### Table of work function and surface energy for films that contain tellurium

We calculate the work function and surface energy of 11 films that contain tellurium. We use PBEsol and run the calculations in VASP. The table below shows the results.

```
crystal            crystal structure    film  work function (eV)  surface energy (J/m²)
PtTeSe(010)                   P2_1/m   9.8 Å                4.96                   0.96
RuTeSe(010)                   Pmn2_1   6.2 Å                4.74                   1.18
RhTe2(10-10)               CdI2 type  13.5 Å                4.73                   0.84
Ni3Te2(010)                   P2_1/m   7.5 Å                4.72                   1.01
ReTeS(001)                     F-43m  10.0 Å                4.67                   0.65
GeSb2Te4(10-11)                 R-3m   7.6 Å                4.56                   0.34
AuGe2SbTe5(11-20)               P3m1   6.4 Å                4.47                   0.39
MnTe(11-20)                NiAs type   8.3 Å                4.46                   0.62
CrTe(11-20)                NiAs type   8.1 Å                4.31                   0.66
BiSbTe(11-20)                   P3m1   4.4 Å                4.29                   0.34
ZrWTe8(110)                     P422  13.7 Å                4.05                   0.27
```

The surface energy and the work function tend to rise together. A higher surface energy usually goes with a larger work function. GeSb2Te4(10-11) has a surface energy of 0.34 J/m² and a work function of 4.56 eV. CrTe(11-20) has a higher surface energy, 0.66 J/m². Its work function, 4.31 eV, is nonetheless smaller. This pair goes against the trend. ZrWTe8(110) shows the smallest work function, 4.05 eV. PtTeSe(010) shows the largest, 4.96 eV.